The table below gathers 10 crystals of space group Pm that contain fluorine and gives their lattice parameter b and volume per atom, all calculated with PBEsol in the unnamed plane-wave code.

```
crystal          b (Å)  volume per atom (Å³)
VGeN2F2         2.8937                 11.58
HfVN2F2         3.1796                 12.17
VSnN2F2         3.1655                 12.31
VSiN2F2         2.9223                 13.08
VPbN2F2         3.1558                 13.87
Ca4ClF7         3.7005                 15.20
Ca4BrClF6       3.8444                 17.10
Ba4Cl3F5        4.3340                 23.02
Ba2SrPbI2Cl2F4  4.2495                 24.40
BaPbIClF2       4.2692                 24.43
```

The largest lattice parameter b in the table belongs to Ba4Cl3F5, at 4.3340 Å, while VGeN2F2 sits at the other end with 2.8937 Å. There is a general trend linking the two properties. Crystals whose lattice parameter b is larger mostly have a volume per atom that is larger too. The comparison between HfVN2F2 and VSiN2F2 breaks the pattern. The lattice parameter b is 3.1796 Å for HfVN2F2 and 2.9223 Å for VSiN2F2, but the volume per atom of HfVN2F2, 12.17 Å³, is smaller than the 13.08 Å³ found for VSiN2F2.